### Surface energy, electron affinity, minimum direct gap and ionisation energy of films that contain cadmium

The table below lists surface energy, electron affinity, minimum direct gap and ionisation energy for 9 films that contain cadmium, calculated with PBEsol in Quantum ESPRESSO.

| crystal | crystal structure | film | surface energy (J/m²) | electron affinity (eV) | minimum direct gap (eV) | ionisation energy (eV) |
|---|---|---|---|---|---|---|
| Rb2CdCl4(100) | I4/mmm | 5.2 Å | 0.13 | 2.8 | 3.97 | 6.4 |
| ZnCd4Se2S3(100) | Imm2 | 6.2 Å | 0.41 | 4.1 | 1.72 | 5.8 |
| MgCd4Te2Se3(11-20) | R3m | 6.6 Å | 0.34 | 3.9 | 1.60 | 5.5 |
| HgCdTe2(11-20) | R3m | 4.6 Å | 0.19 | 3.6 | 1.58 | 5.2 |
| ZnCd3Se3S(010) | Cm | 10.4 Å | 0.28 | 4.3 | 1.52 | 5.8 |
| Cd2SeS(11-20) | R3m | 8.4 Å | 0.36 | 4.4 | 1.48 | 5.8 |
| Cd4HgS5(11-20) | R3m | 8.3 Å | 0.38 | 4.5 | 1.37 | 5.9 |
| CdTe(11-20) | wurtzite | 13.8 Å | 0.24 | 4.0 | 1.35 | 5.3 |
| Cd4Te2SeS(11-20) | R3m | 11.0 Å | 0.25 | 4.2 | 1.17 | 5.4 |

The highest surface energy in the table belongs to ZnCd4Se2S3(100) (0.41 J/m²), the lowest to Rb2CdCl4(100) (0.13 J/m²). In most cases, the crystal with the larger electron affinity also has the higher surface energy. ZnCd3Se3S(010) goes against this: its electron affinity is larger than that of ZnCd4Se2S3(100) (4.3 eV against 4.1 eV), yet its surface energy is lower (0.28 J/m² against 0.41 J/m²). Another case of this kind concerns Cd4Te2SeS(11-20) and MgCd4Te2Se3(11-20). Of the two, Cd4Te2SeS(11-20) has the larger electron affinity, 4.2 eV as opposed to 3.9 eV, whereas its surface energy is lower: 0.25 J/m² against 0.34 J/m² for MgCd4Te2Se3(11-20).